Entropy at 298 K, Debye temperature and shear modulus for a set of crystals that contain copper

The table below lists the entropy at 298 K, Debye temperature and shear modulus of 19 crystals that contain copper, as calculated with PET-OMAD-S in UPET.

```
crystal        structure  entropy at 298 K (J/(K·mol of atoms))  elastic Debye temperature (K)  shear modulus (GPa)
AlIn2Cu3O6          C2/m                                     21                          429.3                   54
GaIn2Cu3O6          C2/m                                     23                          383.4                   46
InCuO2          P6_3/mmc                                     25                          312.4                   31
ScCu2Si2          I4/mmm                                     27                          462.5                   61
NiCu                R-3m                                     29                          428.4                   76
CuS2                Pa-3                                     30                          343.8                   30
TiCu              P4/nmm                                     30                          421.9                   62
LaCu2Si2            Fmmm                                     32                          406.8                   64
Al2CuAg             P2/m                                     32                          386.9                   52
Mg4Cu4SnSb3        P-43m                                     34                          317.4                   40
Sc4Cu3Ru           Im-3m                                     34                          360.3                   45
CuInS2             I-42d                                     34                          262.2                   22
AlCuSe2            I-42d                                     34                          283.1                   27
TiTaCu2             Pmmm                                     34                          309.3                   52
ZnCu2GeSe4         I-42m                                     37                          260.1                   26
HfZnCu2          Heusler                                     38                          252.8                   36
Y2ZnCu           Heusler                                     43                          275.1                   32
CuI          zinc blende                                     45                          179.4                   15
In2CuAgTe4           I-4                                     46                          171.8                   16
```

Crystals with a higher shear modulus mostly have a higher Debye temperature as well. An exception is found in HfZnCu2 and AlCuSe2: HfZnCu2 has the higher shear modulus of the two (36 GPa against 27 GPa), yet its Debye temperature is lower than that of AlCuSe2 (252.8 K against 283.1 K). Of the crystals listed, NiCu has the highest shear modulus, at 76 GPa, and CuI the lowest, at 15 GPa.